PBE calculations in VASP gave the formation energy, net spin moment per atom and volume per atom listed here for 11 crystals of space group I-4 that contain nickel. Mean atomic mass comes from the formula, not from the calculations.

| crystal | formation energy (eV/atom) | net moment per atom (μB) | mean atomic mass (u) | volume per atom (Å³) |
|---|---|---|---|---|
| NiMo2B | −0.21 | 0.00 | 65 | 11.88 |
| NiPd2P | −0.41 | 0.00 | 76 | 13.39 |
| V2NiB | −0.37 | 0.00 | 43 | 10.69 |
| Co2NiAs | −0.07 | 0.27 | 63 | 11.97 |
| CaMgNi4O8 | −1.35 | 0.29 | 31 | 10.95 |
| LiNiAsO4 | −1.26 | 0.29 | 29 | 13.21 |
| V3Ni3Sb4 | 0.04 | 0.29 | 82 | 17.33 |
| VFeNiB | −0.28 | 0.37 | 44 | 9.98 |
| MnFeNiB | −0.20 | 0.43 | 45 | 9.36 |
| Fe2NiP | −0.39 | 0.94 | 50 | 11.00 |
| Y5Fe8Ni2 | −0.14 | 1.00 | 67 | 16.05 |

The formation energy does not follow the net spin moment per atom in any clear way here. Mean net spin moment per atom: 0.68 μB for the 4 crystals that contain iron, 0.16 μB for the rest.